# Calculated volume per atom, formation energy and density for crystals of four elements

The volume per atom, formation energy and density in this table come from PBEsol calculations in VASP 6.6.1 and cover 14 crystals of four elements. The mean atomic mass is not a calculated result. It follows from the formula.

```
crystal,structure,volume per atom (Å³),mean atomic mass (u),formation energy (eV/atom),density (g/cm³)
MnAg2SnS4,I-42m,22.53,65,-0.31,4.768
TiVMoSi6,P2,13.17,40,-0.62,5.090
Sn6Te3Se2S,C2/m,28.13,107,-0.36,6.322
Mg4PbSb2P2,P4/mmm,26.39,68,-0.19,4.264
Zn4CdSeS4,Cm,20.87,58,-0.74,4.624
W2SiGeO8,Cmmm,9.87,50,-2.14,8.360
Li2Ga2TeSe3,C2,24.49,65,-0.80,4.390
Cs2YAgCl6,Fm-3m,29.52,68,-1.90,3.799
Li2Nb3MnO8,R3m,11.30,34,-2.36,4.990
AlGa2SbN4,P-4m2,12.58,43,-0.35,5.678
La2VCoS6,P4/mmm,18.42,58,-1.27,5.228
CuAgPdSb,P3m1,17.18,100,0.10,9.658
BaSnSO2,P4/mmm,17.84,64,-1.69,5.958
K2PdPbO4,I-4m2,14.82,57,-0.91,6.385
```

Volume per atom ranges from 9.87 Å³ for W2SiGeO8 up to 29.52 Å³ for Cs2YAgCl6. I see a general tendency for a higher mean atomic mass to go with a larger volume per atom. One case against the trend: for CuAgPdSb the mean atomic mass is 100 u and the volume per atom is 17.18 Å³, for MnAg2SnS4 the mean atomic mass is 65 u and the volume per atom is 22.53 Å³. The higher mean atomic mass here comes with the smaller volume per atom. The 4 crystals that contain oxygen have a mean volume per atom of 13.46 Å³. The others average 21.33 Å³.